## Density and mean nearest-neighbour distance of crystals of space group P3m1

Below are 18 crystals of space group P3m1. Their density and mean nearest-neighbour distance come from calculations with PBE in Quantum ESPRESSO 7.5. The mean atomic mass follows from the formula alone. It is not a result of the calculations.

| crystal | density (g/cm³) | mean atomic mass (u) | mean nearest-neighbour distance (Å) |
|---|---|---|---|
| Na2Li2SeS3 | 2.4 | 29.4 | 2.51 |
| ScGa2B3P6 | 3.4 | 33.6 | 2.14 |
| MgZn3Se2S2 | 4.1 | 55.3 | 2.41 |
| BaZnSe2 | 4.3 | 90.2 | 2.65 |
| GaIn5P6 | 4.5 | 69.1 | 2.53 |
| ZnSiN2 | 4.7 | 30.4 | 1.79 |
| In3Sb2P | 5.2 | 103.2 | 2.72 |
| AgSbSe2 | 5.2 | 96.9 | 2.64 |
| GaInAs2 | 5.2 | 83.6 | 2.54 |
| Y3Sc2GaN6 | 5.5 | 42.5 | 2.32 |
| AlIn2N3 | 5.8 | 49.8 | 2.05 |
| YScInN3 | 6.2 | 48.5 | 2.33 |
| AlIn5N6 | 6.3 | 57.1 | 2.11 |
| Hg4TeSeS2 | 7.3 | 134.1 | 2.66 |
| Ge2Pb3C | 7.5 | 129.8 | 2.55 |
| Ta2CuAgS4 | 7.9 | 82.7 | 2.39 |
| Ta2NbVN4 | 9.3 | 70.2 | 1.95 |
| Hf2Mo2CN3 | 11.1 | 75.4 | 2.23 |

The largest mean nearest-neighbour distance belongs to In3Sb2P, with 2.72 Å. The smallest mean nearest-neighbour distance belongs to ZnSiN2, with 1.79 Å. In most cases, a higher mean atomic mass goes with a larger mean nearest-neighbour distance. There may be exceptions. Compare Ta2NbVN4 with Na2Li2SeS3. The mean atomic mass is higher for Ta2NbVN4 (70.2 u) than for Na2Li2SeS3 (29.4 u). But the mean nearest-neighbour distance of Ta2NbVN4 (1.95 Å) is smaller than that of Na2Li2SeS3 (2.51 Å). For mean atomic mass, GaIn5P6 and Ta2NbVN4 are almost equal (69.1 u and 70.2 u). For mean nearest-neighbour distance, they are clearly apart (2.53 Å and 1.95 Å).